## Computed elastic constant C12, Young's modulus and band gap of crystals of three elements

The elastic constant C12, Young's modulus and band gap of 12 crystals of three elements were calculated with PBEsol in GPAW and are gathered in the table that follows.

```json
[
  {"crystal": "NaSnSb", "structure": "P6_3mc", "C12 (GPa)": 17.15, "Young's modulus (GPa)": 32.18, "band gap (eV)": 0.00},
  {"crystal": "Rb2PtH4", "structure": "I4/mmm", "C12 (GPa)": 11.15, "Young's modulus (GPa)": 18.50, "band gap (eV)": 2.47},
  {"crystal": "Zn3BeS4", "structure": "P3m1", "C12 (GPa)": 58.96, "Young's modulus (GPa)": 98.16, "band gap (eV)": 2.56},
  {"crystal": "AlW3C2", "structure": "P6_3/mmc", "C12 (GPa)": 170.99, "Young's modulus (GPa)": 285.00, "band gap (eV)": 0.00},
  {"crystal": "Li3NbTe4", "structure": "P-43m", "C12 (GPa)": 1.62, "Young's modulus (GPa)": 7.45, "band gap (eV)": 1.43},
  {"crystal": "TaSi3Ge4", "structure": "P-43m", "C12 (GPa)": 66.17, "Young's modulus (GPa)": 62.22, "band gap (eV)": 0.00},
  {"crystal": "Sc3InN4", "structure": "P4/mmm", "C12 (GPa)": 85.10, "Young's modulus (GPa)": 338.90, "band gap (eV)": 0.26},
  {"crystal": "TaVRu2", "structure": "P4/mmm", "C12 (GPa)": 161.25, "Young's modulus (GPa)": 227.83, "band gap (eV)": 0.00},
  {"crystal": "GaInAs2", "structure": "I-42d", "C12 (GPa)": 47.94, "Young's modulus (GPa)": 84.42, "band gap (eV)": 0.00},
  {"crystal": "CuBTe2", "structure": "I-42d", "C12 (GPa)": 58.24, "Young's modulus (GPa)": 114.42, "band gap (eV)": 1.05},
  {"crystal": "ZnSnAs2", "structure": "I-42d", "C12 (GPa)": 47.72, "Young's modulus (GPa)": 82.64, "band gap (eV)": 0.00},
  {"crystal": "Ca3PN", "structure": "Pm-3m", "C12 (GPa)": 21.60, "Young's modulus (GPa)": 133.12, "band gap (eV)": 0.74}
]
```

The Young's modulus and the elastic constant C12 move largely in step, and a higher elastic constant C12 is found mostly among the crystals whose Young's modulus is higher. Compare Ca3PN with TaSi3Ge4. The former has the higher Young's modulus, 133.12 GPa against 62.22 GPa, but its elastic constant C12 is lower, 21.60 GPa against 66.17 GPa.

As is usual for PBEsol, the calculated band gaps are expected to be smaller than measured ones.